Calculations with PBE, run in VASP 6.6.1, supply the formation energy, density and mean nearest-neighbour distance of the 11 crystals of space group P-6m2 in the table. The calculations play no part in the mean atomic mass, which the formula already gives.

| crystal | formation energy (eV/atom) | density (g/cm³) | mean nearest-neighbour distance (Å) | mean atomic mass (u) |
|---|---|---|---|---|
| HfTa2N3 | -1.04 | 14.3 | 2.25 | 97 |
| TaNb3C4 | -0.47 | 8.0 | 2.15 | 63 |
| TaNb6P7 | -1.01 | 7.1 | 2.54 | 68 |
| LaAgO2 | -2.00 | 6.3 | 2.41 | 70 |
| Zr6AlSiC4 | -0.84 | 5.8 | 2.40 | 54 |
| Si2Pb | 0.39 | 5.4 | 2.48 | 88 |
| Sr3BiP | -0.77 | 3.8 | 3.07 | 101 |
| CaMg4Ta | 0.28 | 3.6 | 2.91 | 53 |
| Al4SbPS3 | -0.33 | 3.1 | 2.46 | 40 |
| ScAl2P3 | -0.68 | 3.1 | 2.55 | 32 |
| Mg14AlBi | -0.01 | 2.6 | 3.11 | 36 |

Mg14AlBi has the largest mean nearest-neighbour distance in the table, 3.11 Å, and TaNb3C4 the smallest, 2.15 Å. Crystals with a higher density tend to have a smaller mean nearest-neighbour distance.

Compare Sr3BiP with Al4SbPS3: the density of Sr3BiP, 3.8 g/cm³, exceeds that of Al4SbPS3, 3.1 g/cm³, yet the mean nearest-neighbour distance of Sr3BiP, 3.07 Å, is larger than the 2.46 Å of Al4SbPS3. Another pair runs against the tendency. Although TaNb6P7 shows the higher density (7.1 g/cm³, compared with 5.8 g/cm³ for Zr6AlSiC4), its mean nearest-neighbour distance of 2.54 Å is larger than that of Zr6AlSiC4 (2.40 Å).